# Computed lattice parameter a and formation energy of selected crystals of space group R3 that contain nickel

The table lists the lattice parameter a and formation energy of 15 crystals of space group R3 that contain nickel, calculated with PBE in the unnamed plane-wave code.

```
crystal	a (Å)	formation energy (eV/atom)
HfTiNi2O6	5.204	-2.1393
Ti2CoNiO6	5.072	-2.0687
VAlNi2O6	4.936	-1.7735
Co3NiO6	4.829	-0.9703
CoNi3O6	4.874	-0.8424
Ni3SO6	4.951	-0.6272
Al7In2Ni6	7.112	-0.4899
TiNi4Si3	6.189	-0.4602
Co3NiSi3Ge	6.342	-0.4513
Ni4PtSi3	6.411	-0.4406
Al5In4Ni6	7.282	-0.3654
Ni4Si3Ge	6.434	-0.3243
Ni4Si3Sn	6.548	-0.2321
Al2In7Ni6	7.590	-0.2153
Ni4SiGe3	6.668	-0.2061
```

With 7.590 Å, Al2In7Ni6 shows the largest lattice parameter a of the crystals listed, whereas Co3NiO6 shows the smallest lattice parameter a, 4.829 Å. Across the table, lattice parameter a and formation energy tend to increase together: crystals with a larger lattice parameter a mostly have a higher formation energy.

HfTiNi2O6 and CoNi3O6 depart from this tendency. HfTiNi2O6 has the larger lattice parameter a (5.204 Å against 4.874 Å), yet its formation energy (-2.1393 eV/atom) is lower than that of CoNi3O6 (-0.8424 eV/atom). For VAlNi2O6 and CoNi3O6, the lattice parameter a is almost the same (4.936 Å versus 4.874 Å), whereas the formation energy differs distinctly (-1.7735 eV/atom versus -0.8424 eV/atom). The mean lattice parameter a is 4.978 Å among the 6 crystals that contain oxygen and 6.731 Å among the remainder. Whether each of these crystals can actually be made is not shown by such calculations. Some are known only on paper.